Results for crystals that contain germanium: band gaps

The table lists the band gaps of 9 crystals that contain germanium, calculated with LDA+U in SIESTA 5.4.2. The crystal structures used here had been relaxed beforehand with PBE. The column for the mean atomic mass is derived from the chemical formula of each crystal.

```
crystal,structure,band gap (eV),mean atomic mass (u)
Si2GeO6,C2,4.168,25
SiGeO4,F-43m,3.853,27
HfSi2GeN4O2,P1,3.448,40
Ge2N2O,Cmc2_1,2.584,38
GeO2,P3_221,2.989,35
HfSi2GeO8,P2/m,1.616,36
HfTi2GeO8,P2/m,1.764,40
HfGeSn2O8,P2/m,0.934,51
Zr2HfGeO8,P2/m,1.930,47
```

A tendency is seen for the band gap to be smaller where the mean atomic mass is higher. One deviation is found for HfSi2GeN4O2 and HfSi2GeO8. The mean atomic mass is 40 u for HfSi2GeN4O2 and 36 u for HfSi2GeO8, while the band gap is 3.448 eV and 1.616 eV, so the band gap of HfSi2GeN4O2 is larger despite its higher mean atomic mass. The average band gap differs between the 5 crystals that contain hafnium (1.938 eV) and the rest of the table (3.399 eV).